Films with (110) faces, with calculated density of states near the Fermi level and work function

Values of density of states near the Fermi level and work function for 10 films with (110) faces. They were calculated in SIESTA 5.4.2 with PBE. The calculations use structures relaxed beforehand with PBEsol.

```
crystal       crystal structure    film  DOS within 0.2 eV of the Fermi level (states/eV per atom)  work function (eV)
Ni(110)                     fcc   7.3 Å                                                      1.716               4.146
Nb(110)                     bcc  18.5 Å                                                      1.367               4.132
MgTi(110)             CsCl type   9.4 Å                                                      1.349               2.998
LaAu(110)             CsCl type  10.5 Å                                                      0.965               2.152
TiSi(110)             rock salt   7.1 Å                                                      0.896               4.246
VNiPt(110)                 Pmmm   4.3 Å                                                      0.754               4.712
MnZn(110)             CsCl type  12.5 Å                                                      0.712               4.426
YRh(110)              CsCl type  12.0 Å                                                      0.656               3.048
ZrTiSi4(110)               F222   4.3 Å                                                      0.410               3.292
BaCaSi4(110)             C222_1  13.0 Å                                                      0.333               2.353
```

Sorting by density of states near the Fermi level does not put the work function in any clear order.